**Band gap, ionisation energy and electron affinity for a set of films that contain potassium**

This table covers 11 films that contain potassium. Its columns show the band gap, ionisation energy and electron affinity. Each value is the result of a calculation with HSE06@PBE, done in GPAW. The crystal structures were relaxed beforehand with a different method, PBE.

| crystal | crystal structure | film | band gap (eV) | ionisation energy (eV) | electron affinity (eV) |
|---|---|---|---|---|---|
| KInTe2(101) | I4/mcm | 11.4 Å | 2.0 | 5.27 | 3.3 |
| K2PtF6(10-10) | P-3m1 | 10.2 Å | 4.7 | 7.43 | 2.8 |
| KMgAs(100) | P4/nmm | 11.4 Å | 1.4 | 4.05 | 2.6 |
| KNa2I3(001) | – | 11 Å, Na at the surface | 4.2 | 6.78 | 2.5 |
| KMgSb(100) | P4/nmm | 9.7 Å | 1.5 | 3.89 | 2.4 |
| KNaTe(001) | Pnma | 14.1 Å | 2.5 | 4.06 | 1.6 |
| K3BrCl2(11-20) | P-6m2 | 6.7 Å | 5.1 | 6.52 | 1.5 |
| K2BrCl(110) | P4/mmm | 13.1 Å | 5.7 | 7.03 | 1.3 |
| KCl(110) | CsCl type | 8.1 Å | 5.4 | 6.54 | 1.2 |
| K2PdC2(11-20) | P-3m1 | 5.2 Å | 1.8 | 2.49 | 0.7 |
| KF(001) | rock salt | 16.3 Å | 7.1 | 7.79 | 0.7 |

Crystals with a higher ionisation energy mostly have a larger band gap as well. The rule is not strict, though. Not every crystal fits. K2PtF6(10-10) has a higher ionisation energy than KCl(110), 7.43 eV against 6.54 eV. Yet its band gap is smaller, 4.7 eV against 5.4 eV. The ionisation energy ranges from 2.49 eV for K2PdC2(11-20) up to 7.79 eV for KF(001).